**Elastic constant C12, elastic constant C11 and Young's modulus of crystals that contain antimony**

Table of elastic constant C12, elastic constant C11 and Young's modulus for 10 crystals that contain antimony. The calculations were done in VASP 6.6.1 with PBE.

| crystal | structure | C12 (GPa) | C11 (GPa) | Young's modulus (GPa) |
|---|---|---|---|---|
| AgSbS2 | R3m | 34.71 | 74.29 | 42.32 |
| K2Ca2SbAs | P4mm | 3.81 | 41.07 | 26.02 |
| LaZnSbO | P4/nmm | 38.65 | 126.64 | 50.53 |
| GaIr2Sb | P-6m2 | 137.93 | 201.43 | 160.95 |
| Ta3Sb | Pm-3n | 103.32 | 358.28 | 217.95 |
| RhSb3 | Im-3 | 46.59 | 173.11 | 130.85 |
| Al2GaSbAs2 | I-4m2 | 20.84 | 111.02 | 87.55 |
| GaIn2Sb3 | I-4m2 | 17.54 | 69.62 | 53.16 |
| Al4GaInSb6 | P3m1 | 28.81 | 86.82 | 67.66 |
| Na3Sb | P6_3/mmc | 14.86 | 41.41 | 30.12 |

In most cases the crystal with the higher Young's modulus also has the higher elastic constant C11. Al4GaInSb6 and LaZnSbO don't fit this. The Young's modulus of Al4GaInSb6 is higher (67.66 GPa vs. 50.53 GPa), but its elastic constant C11 of 86.82 GPa is lower than the 126.64 GPa of LaZnSbO. Of all crystals in the table, Ta3Sb has the highest Young's modulus (217.95 GPa) and K2Ca2SbAs the lowest Young's modulus (26.02 GPa).